Electronic permittivity, minimum direct gap and mean nearest-neighbour distance of crystals that contain oxygen

Calculations with r2SCAN in the unnamed plane-wave code provide the electronic permittivity, minimum direct gap and mean nearest-neighbour distance of 11 crystals that contain oxygen, which are given in the table below.

| crystal | structure | electronic relative permittivity | minimum direct gap (eV) | mean nearest-neighbour distance (Å) |
|---|---|---|---|---|
| YScCO | P6_3mc | 7.66 | 1.61 | 2.1654 |
| YScO3 | Cm | 4.05 | 4.39 | 2.1013 |
| HfTiO4 | I4_1md | 5.57 | 2.93 | 1.9695 |
| Cd2SiO4 | I4/mmm | 4.40 | 2.67 | 1.9263 |
| Y2ScCu3O6 | C2/m | 4.91 | 2.77 | 1.9163 |
| LuYV2O8 | I-4 | 4.72 | 3.06 | 1.8235 |
| Y2CN2O2 | P-3m1 | 3.80 | 4.38 | 1.7972 |
| TiSiO4 | I-4m2 | 4.59 | 2.82 | 1.7937 |
| Li2PNO2 | Cmc2_1 | 2.85 | 6.57 | 1.6960 |
| SiO2 | P6_522 | 1.93 | 6.53 | 1.6034 |
| LiSiBO4 | I-4 | 2.61 | 7.89 | 1.5705 |

- On the whole, the crystals with the higher electronic permittivity are also those with the larger mean nearest-neighbour distance.
- Y2ScCu3O6 and YScO3 form an exception: with electronic permittivity values of 4.91 and 4.05, the mean nearest-neighbour distance of Y2ScCu3O6 (1.9163 Å) is smaller than that of YScO3 (2.1013 Å).
- Comparing LuYV2O8 with Cd2SiO4 yields one more exception: the electronic permittivity is higher for LuYV2O8 (4.72) than for Cd2SiO4 (4.40), but the mean nearest-neighbour distance of LuYV2O8 (1.8235 Å) is smaller than that of Cd2SiO4 (1.9263 Å).
- The largest mean nearest-neighbour distance is found for YScCO and the smallest for LiSiBO4.